Ionisation energy and electron affinity of single layers

The table lists the ionisation energy and electron affinity of 10 single layers, calculated with PBE in Quantum ESPRESSO. The crystal structures were relaxed beforehand with LDA.

| crystal | ionisation energy (eV) | electron affinity (eV) |
|---|---|---|
| MnSnP2S6 | 5.2 | 4.293 |
| MoSe2 | 5.3 | 3.658 |
| TiPbBr6 | 6.6 | 5.079 |
| BiSbTe3 | 5.1 | 4.218 |
| SnSe2 | 5.9 | 5.130 |
| MnSnP2Se6 | 4.8 | 4.085 |
| GaSBr | 6.2 | 4.719 |
| BiSbSe3 | 5.5 | 4.863 |
| TiO2 | 8.3 | 5.429 |
| ScTeCl | 6.9 | 4.869 |

Electron affinity ranges from 3.658 eV for MoSe2 to 5.429 eV for TiO2. Where the ionisation energy is higher, the electron affinity is mostly larger too. MoSe2 goes against this: its ionisation energy is higher than that of BiSbTe3 (5.3 eV against 5.1 eV), yet its electron affinity is smaller (3.658 eV against 4.218 eV). ScTeCl and SnSe2 also break the trend. ScTeCl has the higher ionisation energy, 6.9 eV against 5.9 eV, yet its electron affinity is smaller than that of SnSe2, 4.869 eV against 5.130 eV.